# Oxygen interstitials: maximum shift of a host atom and gap between filled and empty levels

For 16 oxygen interstitials, maximum shift of a host atom and gap between filled and empty levels were calculated with PBEsol in VASP 6.6.1 and are tabulated below.

```json
[
  {"crystal": "Li8TiO6", "crystal structure": "P6_3cm", "defect": "O interstitial, cell of 31 atoms", "max. shift of a host atom (Å)": 0.942, "gap between filled and empty levels (eV)": 3.8},
  {"crystal": "MgTe", "crystal structure": "wurtzite", "defect": "O interstitial, cell of 37 atoms", "max. shift of a host atom (Å)": 0.924, "gap between filled and empty levels (eV)": 1.8},
  {"crystal": "GeO2", "crystal structure": "P4_2/mnm", "defect": "O interstitial, −0.5% biaxial strain in the (001) plane, cell of 25 atoms", "max. shift of a host atom (Å)": 0.591, "gap between filled and empty levels (eV)": 1.7},
  {"crystal": "Mg2Zn3O5", "crystal structure": "Imm2", "defect": "O interstitial, cell of 31 atoms", "max. shift of a host atom (Å)": 0.736, "gap between filled and empty levels (eV)": 1.5},
  {"crystal": "AlGa2P3", "crystal structure": "I-4m2", "defect": "O interstitial, cell of 31 atoms", "max. shift of a host atom (Å)": 0.441, "gap between filled and empty levels (eV)": 1.5},
  {"crystal": "BaSr2Ti3O9", "crystal structure": "P4/mmm", "defect": "O interstitial, cell of 31 atoms", "max. shift of a host atom (Å)": 0.497, "gap between filled and empty levels (eV)": 1.5},
  {"crystal": "Al4AsP3", "crystal structure": "I-42m", "defect": "O interstitial, −0.5% biaxial strain in the (001) plane, cell of 41 atoms", "max. shift of a host atom (Å)": 0.436, "gap between filled and empty levels (eV)": 1.4},
  {"crystal": "MgZnCdO3", "crystal structure": "P2_1/m", "defect": "O interstitial, cell of 25 atoms", "max. shift of a host atom (Å)": 0.684, "gap between filled and empty levels (eV)": 1.1},
  {"crystal": "Mg4Ta2Se9", "crystal structure": "P-3c1", "defect": "O interstitial, cell of 31 atoms", "max. shift of a host atom (Å)": 1.645, "gap between filled and empty levels (eV)": 0.6},
  {"crystal": "KSnAs", "crystal structure": "P6_3mc", "defect": "O interstitial, cell of 25 atoms", "max. shift of a host atom (Å)": 0.335, "gap between filled and empty levels (eV)": 0.4},
  {"crystal": "Se", "crystal structure": "P3_221", "defect": "O interstitial, cell of 28 atoms", "max. shift of a host atom (Å)": 0.417, "gap between filled and empty levels (eV)": 0.4},
  {"crystal": "MgGeN2", "crystal structure": "P3m1", "defect": "O interstitial, +1.6% biaxial strain in the (0001) plane, cell of 37 atoms", "max. shift of a host atom (Å)": 0.603, "gap between filled and empty levels (eV)": 0.3},
  {"crystal": "ScNiSb", "crystal structure": "half-Heusler", "defect": "O interstitial, cell of 25 atoms", "max. shift of a host atom (Å)": 0.455, "gap between filled and empty levels (eV)": 0.2},
  {"crystal": "Na3ClO", "crystal structure": "Pm-3m", "defect": "O interstitial, cell of 41 atoms", "max. shift of a host atom (Å)": 0.372, "gap between filled and empty levels (eV)": 0.0},
  {"crystal": "SnSe", "crystal structure": "rock salt", "defect": "O interstitial, cell of 33 atoms", "max. shift of a host atom (Å)": 0.339, "gap between filled and empty levels (eV)": 0.0},
  {"crystal": "Cu2O", "crystal structure": "Pn-3m", "defect": "O interstitial, cell of 25 atoms", "max. shift of a host atom (Å)": 0.416, "gap between filled and empty levels (eV)": 0.0}
]
```

Maximum shift of a host atom and gap between filled and empty levels tend to increase together across the table. An exception is the O interstitial in Mg4Ta2Se9: its maximum shift of a host atom is larger than that of the O interstitial in GeO2 (1.645 Å against 0.591 Å), yet its gap between filled and empty levels is smaller (0.6 eV against 1.7 eV). Similar maximum shift of a host atom (0.942 Å for the O interstitial in Li8TiO6, 0.924 Å for the O interstitial in MgTe) does not imply similar gap between filled and empty levels here: 3.8 eV against 1.8 eV.